# Crystals of space group C2/c: formation energy and minimum direct gap

Calculated values of formation energy and minimum direct gap for 18 crystals of space group C2/c follow. Method: PBE. Program: Quantum ESPRESSO 7.5.

\begin{tabular}{lrr}
\hline
crystal & formation energy (eV/atom) & minimum direct gap (eV) \\
\hline
Al2SiO5 & -2.817 & 5.545 \\
Li6Hf2O7 & -2.645 & 4.476 \\
K2GeO3 & -1.592 & 2.602 \\
Cu2Te & 0.147 & 0.286 \\
NbAg3O4 & -1.160 & 1.447 \\
AlAuO3 & -1.292 & 1.733 \\
BaC2 & -0.025 & 2.217 \\
CaAg2O2 & -1.184 & 1.371 \\
Cu2GeO2 & -0.671 & 1.444 \\
Zn2As3I & -0.246 & 1.183 \\
Na4B2O5 & -2.083 & 3.684 \\
LiAuS2 & -0.440 & 0.632 \\
Na2TaNbO6 & -2.538 & 3.941 \\
Li6Hf2Se7 & -1.274 & 1.611 \\
LiTaO3 & -2.663 & 4.309 \\
Li6Hf2S7 & -1.470 & 1.990 \\
Cd2P3Cl & -0.388 & 1.586 \\
GeO2 & -1.571 & 3.409 \\
\hline
\end{tabular}

Where the minimum direct gap is larger, the formation energy is usually lower. BaC2 has a larger minimum direct gap than CaAg2O2 (2.217 eV against 1.371 eV). Its formation energy is nevertheless higher: -0.025 eV/atom against -1.184 eV/atom. Range of the minimum direct gap: from 0.286 eV for Cu2Te to 5.545 eV for Al2SiO5. The 11 crystals that contain oxygen have a mean minimum direct gap of 3.087 eV, the others one of 1.358 eV. Li6Hf2O7 4.476 eV, Li6Hf2S7 1.990 eV, Li6Hf2Se7 1.611 eV: one element replaced down the group, the minimum direct gap down at each step.